**Density, density of states near the Fermi level, formation energy and lattice parameter a of crystals of space group I4/mmm**

For 8 crystals of space group I4/mmm, the density, density of states near the Fermi level, formation energy and lattice parameter a were calculated at the MS0 level using VASP. The results are collected in the following table.

```
crystal   density (g/cm³)  DOS within 0.2 eV of the Fermi level (states/eV per atom)  formation energy (eV/atom)  a (Å)
HfRu2Si2            9.545                                                       0.29                     -0.6569   4.07
HfCo2Si2            9.059                                                       0.36                     -0.6585   3.69
HfNi2Si2            8.855                                                       0.48                     -0.6415   3.73
HfCu2Si2            8.705                                                       0.24                     -0.2799   3.70
InSe                6.434                                                       0.09                     -0.4377   4.18
As2SeO2             6.112                                                       0.04                     -0.4959   3.57
GaSe                6.048                                                       0.13                     -0.3156   3.94
P2SeO2              4.574                                                       0.12                     -0.1296   3.43
```

At one end of the formation energy range stands P2SeO2 with -0.1296 eV/atom. At the other end stands HfCo2Si2 with -0.6585 eV/atom. In general, the higher the density, the lower the formation energy, although the trend is not strict. Compare HfCu2Si2 and As2SeO2: the density is 8.705 g/cm³ for HfCu2Si2 and 6.112 g/cm³ for As2SeO2, so HfCu2Si2 has the higher density. Its formation energy, however, is higher: -0.2799 eV/atom against -0.4959 eV/atom. The density hardly separates HfNi2Si2 (8.855 g/cm³) from HfCu2Si2 (8.705 g/cm³). The formation energy does: -0.6415 eV/atom against -0.2799 eV/atom.